The table lists the transverse speed of sound and Young's modulus of 16 crystals that contain sodium, calculated with SevenNet-0 in SevenNet.

```
crystal              transverse speed of sound (km/s)  Young's modulus (GPa)
Na6I5Cl (C2/m)                                  1.455                  18.85
Na3ICl2 (C2/c)                                  1.921                  25.55
Na5Br4F (I4/mmm)                                1.864                  25.58
RbNaBeF4 (P6_3)                                 1.931                  26.22
NaLi3H8Cl4O4 (C2/m)                             2.486                  28.10
Na2CuGe2O6 (P2_1/c)                             2.206                  44.85
NaAgPdH4 (I-4m2)                                1.866                  48.43
NaHO (Pbcm)                                     3.043                  51.94
ThNa2F6 (P-62m)                                 1.970                  54.37
Na2ZnGeO4 (C222_1)                              2.494                  60.88
Na2CuW2O8 (P-1)                                 2.079                  67.47
NaZn2TlF6 (Pmm2)                                2.150                  67.66
Na5Li3HfO6 (R3)                                 3.079                  89.18
Ba2NaRuO6 (Fm-3m)                               2.501                  91.51
NaLi7HfO6 (P1)                                  3.259                 104.97
Na2TaSbO6 (P2_1/c)                              3.816                 217.83
```

Among the listed crystals, the transverse speed of sound of Na2TaSbO6 is highest and that of Na6I5Cl is lowest, with 3.816 km/s and 1.455 km/s respectively. In general, a higher Young's modulus goes with a higher transverse speed of sound in this table, although the relation does not hold for every pair. An exception to this tendency is ThNa2F6: its Young's modulus is higher than that of NaLi3H8Cl4O4 (54.37 GPa against 28.10 GPa), yet its transverse speed of sound is lower (1.970 km/s against 2.486 km/s).